### Data for crystals of space group P3m1: calculated Poisson's ratio, elastic constant C44, density and elastic constant C33

We calculated the Poisson's ratio, elastic constant C44, density and elastic constant C33 of 13 crystals of space group P3m1 with SevenNet-l3i5. The calculations were run in SevenNet 0.13.0, and the results are collected in the table below. These results do not tell us whether every crystal here can be made. A few of them exist only on paper.

| crystal | Poisson's ratio | C44 (GPa) | density (g/cm³) | C33 (GPa) |
|---|---|---|---|---|
| NbMo3CN3 | 0.3466 | 89.88 | 8.54 | 720.4 |
| Ti2NbCN2 | 0.2885 | 159.87 | 6.16 | 467.0 |
| TaMoN | 0.3803 | 71.56 | 12.61 | 439.0 |
| NbWC | 0.3467 | 88.40 | 11.70 | 333.1 |
| GaCuO2 | 0.4105 | 15.20 | 5.58 | 185.5 |
| Ga2CO | 0.3234 | 50.98 | 5.42 | 171.2 |
| InAuPdSn | 0.4098 | 21.14 | 10.09 | 127.0 |
| Zn4SeS3 | 0.3187 | 22.96 | 4.29 | 118.9 |
| Zn6TeS5 | 0.3457 | 16.87 | 4.33 | 115.3 |
| Si7Sn5 | 0.3038 | 23.98 | 4.14 | 103.7 |
| MgZnCd2S4 | 0.3558 | 15.33 | 3.85 | 98.3 |
| Cd2SeS | 0.3639 | 12.95 | 4.97 | 80.5 |
| AlGa4InSb6 | 0.2892 | 13.83 | 5.13 | 64.5 |

As a rule, crystals with a higher density also have a higher elastic constant C33, though the tendency is not strict. AlGa4InSb6 and Zn4SeS3 show an exception. The density is higher for AlGa4InSb6 (5.13 g/cm³, against 4.29 g/cm³ for Zn4SeS3), yet the elastic constant C33 of AlGa4InSb6 is lower: 64.5 GPa against 118.9 GPa. For the 4 crystals that contain sulfur, the mean density comes to 4.36 g/cm³. The remaining crystals give a mean of 7.71 g/cm³.